Lattice parameter a, elastic constant C44 and electronic permittivity of crystals with the cubic perovskite structure

VASP calculations with PBE give the lattice parameter a, elastic constant C44 and electronic permittivity of the 14 crystals with the cubic perovskite structure listed here.

```
crystal  a (Å)  C44 (GPa)  electronic relative permittivity
MgTlH3   4.039       35.7                             7.027
SnSiO3   3.711      192.8                             6.850
BaTiO3   4.021      120.5                             6.802
HfPbO3   4.153       72.2                             6.564
SnPbO3   4.126       75.8                             6.253
BaZrO3   4.228       85.1                             4.869
LaAlO3   3.811      151.3                             4.811
SrSnO3   4.112       80.3                             4.423
CaHfO3   4.101       70.2                             4.420
MgSnO3   4.026       52.1                             4.348
CsSrI3   6.478        3.4                             3.090
CsCdF3   4.561       20.6                             2.592
RbCdF3   4.503       16.8                             2.388
KCdF3    4.470       13.8                             2.288
```

Extremes of elastic constant C44: SnSiO3 at 192.8 GPa and CsSrI3 at 3.4 GPa. A larger lattice parameter a tends to go with a lower elastic constant C44. Compared with MgTlH3, BaZrO3 has a larger lattice parameter a, 4.228 Å against 4.039 Å, but a higher elastic constant C44, 85.1 GPa against 35.7 GPa. Likewise, the larger lattice parameter a of SnPbO3 relative to MgSnO3 (4.126 Å vs. 4.026 Å) coincides with a higher elastic constant C44 (75.8 GPa vs. 52.1 GPa).